### Table of longitudinal speed of sound, transverse speed of sound and elastic constant C11: crystals of space group P4mm

For 14 crystals of space group P4mm, the longitudinal speed of sound, transverse speed of sound and elastic constant C11 were calculated with PET-OMat-S, using UPET. The values are collected below. Unlike the other columns, the mean atomic mass comes from the formula, not from the calculations.

```
crystal      longitudinal speed of sound (km/s)  mean atomic mass (u)  transverse speed of sound (km/s)  C11 (GPa)
GaCoAgAu                                   3.57                   108                               1.5     137.14
Na2Zn2SeC                                  3.85                    45                               1.8      90.60
Zr2TaWN2                                   4.41                    96                               2.3     305.59
CoPd3Si2Ge2                                5.09                    72                               2.5     256.37
MgFeCuMo                                   5.22                    60                               2.7     216.34
Cr2Cu2AsP                                  5.12                    56                               2.8     189.62
Cd2Fe3Ni3C2                                5.52                    59                               2.8     287.03
Ti2Ta2NiRu5                                5.45                   102                               2.8     321.25
AlGaIrRu                                   5.45                    97                               3.0     351.09
Al3FeNi3Ag                                 5.76                    53                               3.0     195.02
MnFeNi2                                    5.24                    57                               3.0     268.06
TiAlCoRh                                   5.99                    59                               3.1     239.19
AlRhRuMo                                   6.25                    82                               3.4     377.19
Ti5Al10Rh                                  7.10                    38                               4.1     179.43
```

On the whole, the longitudinal speed of sound rises with the transverse speed of sound: where the transverse speed of sound is higher, the longitudinal speed of sound tends to be higher too. This does not hold for MnFeNi2 against Cd2Fe3Ni3C2. With 3.0 km/s its transverse speed of sound is higher than the 2.8 km/s of Cd2Fe3Ni3C2, but its longitudinal speed of sound is lower: 5.24 km/s compared with 5.52 km/s. No crystal here has a transverse speed of sound above that of Ti5Al10Rh, which is 4.1 km/s, and none has one below that of GaCoAgAu, which is 1.5 km/s. Some of these crystals exist only on paper. Calculations like these do not show which of them can be made.